Crystals of space group P-1 that contain oxygen: calculated density, lattice parameter b and volume per atom

The density, lattice parameter b and volume per atom shown here for 13 crystals of space group P-1 that contain oxygen were not measured but calculated, with PBE as implemented in Quantum ESPRESSO.

```
crystal     density (g/cm³)  b (Å)  volume per atom (Å³)
MnAlO3                  4.5   4.95                  9.68
HfSi2SnO8               6.6   5.33                 10.13
Li2CuW2O8               6.5   5.47                 11.23
HfSiGeSnO8              6.8   5.51                 10.73
Li2CuMo2O8              4.5   5.51                 11.29
Na4SiO4                 2.6   5.66                 13.31
Zr2HfTiO8               6.0   5.76                 12.33
Sr5Sb3O12               5.6   6.00                 14.85
MgZnO2                  5.1   6.07                  9.89
Cd2B2O5                 4.9   6.47                 12.25
AlPbH2O2F3              5.2   6.47                 11.54
Pb2B2O5                 6.4   6.69                 14.97
Al2SiO5                 3.5   7.21                  9.52
```

For these crystals, the density was not a useful guide to the lattice parameter b, as the two showed no clear relation. The density was highest for HfSiGeSnO8, at 6.8 g/cm³, and lowest for Na4SiO4, at 2.6 g/cm³. A mean density of 6.5 g/cm³ was found for the 3 crystals that contain hafnium, and one of 4.9 g/cm³ for the rest.